Computed maximum atomic spin moment and maximum gap near the Fermi level for point defects in crystals that contain oxygen

For 9 point defects in crystals that contain oxygen, the maximum atomic spin moment and maximum gap near the Fermi level given below were obtained from PBEsol calculations carried out in VASP 6.6.1.

```
crystal,crystal structure,defect,max. spin moment of an atom (μB),max. gap near the Fermi level (eV)
GeC3O8,C2,"Ga-doped, cell of 24 atoms",0.144,4.213
SiO2,C2,12.5% Sb,0.242,3.382
CsHSO4,P2_1/c,"F-doped, cell of 28 atoms",0.221,3.339
Ti3SiO8,P-4m2,"H-doped, cell of 24 atoms",0.274,3.324
LiNbO3,R3c,"Gd-doped, cell of 40 atoms",6.519,3.095
Ba2CuClO2,R-3m,"Pd-doped, cell of 24 atoms",0.487,2.068
Sr2HfTiO6,I4/m,16.7% N,0.479,1.605
BaPbO3,Imma,"Pb vacancy, cell of 29 atoms",0.469,0.482
MgCdO2,P-4m2,"Cu-doped, cell of 32 atoms",0.577,0.210
```

The largest maximum atomic spin moment in the table belongs to Gd-doped LiNbO3 (6.519 μB), the smallest maximum atomic spin moment to Ga-doped GeC3O8 (0.144 μB). Maximum gap near the Fermi level and maximum atomic spin moment are negatively correlated in this set: crystals whose maximum gap near the Fermi level is larger mostly have a smaller maximum atomic spin moment. One exception concerns Gd-doped LiNbO3 and the Pb vacancy in BaPbO3. The maximum gap near the Fermi level is larger for Gd-doped LiNbO3 (3.095 eV) than for the Pb vacancy in BaPbO3 (0.482 eV), whereas the maximum atomic spin moment is larger for Gd-doped LiNbO3 (6.519 μB) than for the Pb vacancy in BaPbO3 (0.469 μB).